The estimated Vickers hardness and transverse speed of sound were calculated for 12 crystals of space group Pm. The method is PBE. The program is VASP 6.6.1.

| crystal | estimated Vickers hardness (GPa) | transverse speed of sound (km/s) |
|---|---|---|
| Al2GaInSb2As2 | 4.17 | 2.44 |
| Al2Ga2Sb2AsP | 4.97 | 2.76 |
| Al2Ga2SbAs3 | 5.55 | 2.87 |
| Al4As3P | 5.61 | 3.41 |
| Si5Sn3 | 6.01 | 3.16 |
| Al2AsP | 6.54 | 3.80 |
| SiGe | 8.33 | 3.80 |
| Al3InP2N2 | 8.61 | 3.95 |
| Al3GaP2N2 | 10.06 | 4.50 |
| Si2Ge3SnN8 | 11.23 | 3.96 |
| Si3Ge2SnN8 | 12.15 | 4.24 |
| Al2GaInN4 | 13.97 | 4.29 |

The estimated Vickers hardness ranges from 4.17 GPa for Al2GaInSb2As2 to 13.97 GPa for Al2GaInN4. The transverse speed of sound and the estimated Vickers hardness tend to rise together. A higher transverse speed of sound mostly goes with a higher estimated Vickers hardness. The tendency does not hold for Al3GaP2N2 and Si3Ge2SnN8. The transverse speed of sound of Al3GaP2N2 is higher (4.50 km/s, against 4.24 km/s for Si3Ge2SnN8). Its estimated Vickers hardness is lower (10.06 GPa, against 12.15 GPa). The mean estimated Vickers hardness is 11.20 GPa for the crystals that contain nitrogen. There are 5 of them. The mean for all other crystals is 5.88 GPa.